Films that contain gallium: calculated minimum direct gap, electron affinity and ionisation energy

Calculated values of the minimum direct gap, electron affinity and ionisation energy are presented for 8 films that contain gallium. The calculations were carried out with GPAW 26.7.0 at the r2SCAN+D3(BJ) level. Structural relaxation was carried out beforehand at the PBEsol level.

```json
[
  {"crystal": "Ga3As2P(11-20)", "crystal structure": "P3m1", "film": "3.9 Å", "minimum direct gap (eV)": 2.2, "electron affinity (eV)": 3.6, "ionisation energy (eV)": 5.60},
  {"crystal": "GaInAsN(11-20)", "crystal structure": "P3m1", "film": "5.4 Å", "minimum direct gap (eV)": 0.9, "electron affinity (eV)": 4.6, "ionisation energy (eV)": 4.92},
  {"crystal": "AlGa2As3(11-20)", "crystal structure": "P3m1", "film": "8.0 Å", "minimum direct gap (eV)": 1.7, "electron affinity (eV)": 4.1, "ionisation energy (eV)": 5.39},
  {"crystal": "GaP(10-10)", "crystal structure": "wurtzite", "film": "6.6 Å", "minimum direct gap (eV)": 2.0, "electron affinity (eV)": 3.8, "ionisation energy (eV)": 5.55},
  {"crystal": "GaIn2P3(100)", "crystal structure": "I-4m2", "film": "4.0 Å", "minimum direct gap (eV)": 1.8, "electron affinity (eV)": 3.7, "ionisation energy (eV)": 5.55},
  {"crystal": "GaAgTe2(110)", "crystal structure": "I-42d", "film": "11.1 Å", "minimum direct gap (eV)": 1.6, "electron affinity (eV)": 3.9, "ionisation energy (eV)": 5.43},
  {"crystal": "Al2GaAs3(100)", "crystal structure": "I-4m2", "film": "4.0 Å", "minimum direct gap (eV)": 2.2, "electron affinity (eV)": 3.7, "ionisation energy (eV)": 5.77},
  {"crystal": "Ga3InN4(010)", "crystal structure": "Cm", "film": "4.9 Å", "minimum direct gap (eV)": 1.2, "electron affinity (eV)": 4.4, "ionisation energy (eV)": 5.65}
]
```

The largest electron affinity in the table belongs to GaInAsN(11-20) (4.6 eV), and the smallest to Ga3As2P(11-20) (3.6 eV). The electron affinity and the minimum direct gap broadly move in opposite directions: where the former is larger, the latter is usually smaller. AlGa2As3(11-20) and GaAgTe2(110) run counter to this tendency. The electron affinity of AlGa2As3(11-20) (4.1 eV) exceeds that of GaAgTe2(110) (3.9 eV), whereas the minimum direct gap of AlGa2As3(11-20) (1.7 eV) is larger than that of GaAgTe2(110) (1.6 eV). A mean electron affinity of 3.7 eV is obtained for the 3 crystals that contain phosphorus, as opposed to 4.1 eV for the rest of the set.